# Table: ionisation energy and band gap for films that contain arsenic

This page gives calculated ionisation energy and band gap for 9 films that contain arsenic. The calculations were done in CP2K 2026.2 at the optB88-vdW level. The structures used here come from an earlier relaxation with PBEsol.

| crystal | crystal structure | film | ionisation energy (eV) | band gap (eV) |
|---|---|---|---|---|
| Sr2ZnAsP(100) | Cmc2_1 | 4.2 Å | 3.05 | 0.246 |
| Ga3SbAs2(100) | Imm2 | 8.2 Å | 4.81 | 0.868 |
| Ga3In2As5(11-20) | R3m | 8.3 Å | 4.96 | 1.030 |
| GaAs(10-10) | wurtzite | 13.8 Å | 4.99 | 0.720 |
| Ga5As4P(11-20) | R3m | 7.9 Å | 5.16 | 1.018 |
| Al2SbAs(11-20) | R3m | 12.6 Å | 5.20 | 0.815 |
| AlInSbAs(11-20) | R3m | 4.3 Å | 5.33 | 1.567 |
| AlGa4As3P2(11-20) | R3m | 7.9 Å | 5.33 | 1.099 |
| AlTlAsP(11-20) | P3m1 | 4.1 Å | 5.85 | 1.787 |

The ionisation energy ranges from 3.05 eV for Sr2ZnAsP(100) up to 5.85 eV for AlTlAsP(11-20). On the whole, the ionisation energy and the band gap go up together: a higher ionisation energy tends to come with a larger band gap. The trend breaks for Al2SbAs(11-20) and Ga3In2As5(11-20). Al2SbAs(11-20) has an ionisation energy of 5.20 eV and Ga3In2As5(11-20) one of 4.96 eV, yet the band gap is 0.815 eV for Al2SbAs(11-20) and 1.030 eV for Ga3In2As5(11-20), so smaller for Al2SbAs(11-20).